Crystals of two elements: density and mean nearest-neighbour distance

For 14 crystals of two elements, the density and mean nearest-neighbour distance were calculated with r2SCAN, using VASP. The results are gathered in the table below. The mean atomic mass follows from the formula alone, so it is not among the calculated results.

| crystal | structure | mean atomic mass (u) | density (g/cm³) | mean nearest-neighbour distance (Å) |
|---|---|---|---|---|
| WB2 | R-3m | 68 | 12.43 | 1.9350 |
| TaH2 | fluorite | 61 | 13.20 | 1.9554 |
| Hf3N2 | R-3m | 113 | 13.61 | 2.2615 |
| Hf2O | CdI2 type | 124 | 13.62 | 2.2984 |
| InCu2 | C2/m | 81 | 8.92 | 2.5669 |
| InCu2 | P6_3/mmc | 81 | 8.98 | 2.5831 |
| Ta3Ge | Pm-3n | 154 | 14.96 | 2.6514 |
| AlPd4 | I4/m | 91 | 10.26 | 2.7204 |
| CdPd2 | cubic Laves | 108 | 10.47 | 2.7841 |
| ZrGa3 | I4/mmm | 75 | 7.32 | 2.7957 |
| Zr3Au | Pm-3n | 118 | 9.34 | 2.8364 |
| LiAg3 | Cu3Au type | 83 | 8.31 | 2.8586 |
| AuSb2 | fluorite | 147 | 9.17 | 2.9593 |
| Mg3In | P6_3/mmc | 47 | 3.53 | 3.1257 |

Of all the crystals listed, Mg3In has the largest mean nearest-neighbour distance, at 3.1257 Å. The smallest mean nearest-neighbour distance belongs to WB2, at 1.9350 Å. Crystals with a larger mean nearest-neighbour distance tend to have a lower density. An exception is Ta3Ge. Its mean nearest-neighbour distance (2.6514 Å) is larger than that of WB2 (1.9350 Å), while its density (14.96 g/cm³) is higher than that of WB2 (12.43 g/cm³).